# Lattice parameter c, density and mean nearest-neighbour distance in crystals of the CdI2 type

I ran LDA calculations in VASP 6.6.1 on 6 crystals of the CdI2 type to get their lattice parameter c, density and mean nearest-neighbour distance. The table gives the results. The mean atomic mass is determined by the formula and is not a computed result.

```json
[
  {"crystal": "Hg2H", "c (Å)": 4.42, "density (g/cm³)": 13.52, "mean atomic mass (u)": 134.06, "mean nearest-neighbour distance (Å)": 2.3795},
  {"crystal": "Ag2Cl", "c (Å)": 5.94, "density (g/cm³)": 7.95, "mean atomic mass (u)": 83.73, "mean nearest-neighbour distance (Å)": 2.6875},
  {"crystal": "NbRe2", "c (Å)": 2.73, "density (g/cm³)": 16.77, "mean atomic mass (u)": 155.11, "mean nearest-neighbour distance (Å)": 2.7025},
  {"crystal": "PdTe2", "c (Å)": 5.05, "density (g/cm³)": 8.52, "mean atomic mass (u)": 120.54, "mean nearest-neighbour distance (Å)": 2.6827},
  {"crystal": "PdSe2", "c (Å)": 4.67, "density (g/cm³)": 7.79, "mean atomic mass (u)": 88.12, "mean nearest-neighbour distance (Å)": 2.5021},
  {"crystal": "AsTe2", "c (Å)": 5.42, "density (g/cm³)": 6.85, "mean atomic mass (u)": 110.04, "mean nearest-neighbour distance (Å)": 2.8975}
]
```

I see the lattice parameter c and the mean atomic mass moving in opposite directions in most cases: a crystal with a larger lattice parameter c usually has a lower mean atomic mass. An exception I find is PdTe2, whose lattice parameter c (5.05 Å) is larger than that of PdSe2 (4.67 Å) while its mean atomic mass (120.54 u) is higher than that of PdSe2 (88.12 u). I expect the LDA volumes here to be slightly smaller than measured ones, and the densities correspondingly slightly too high.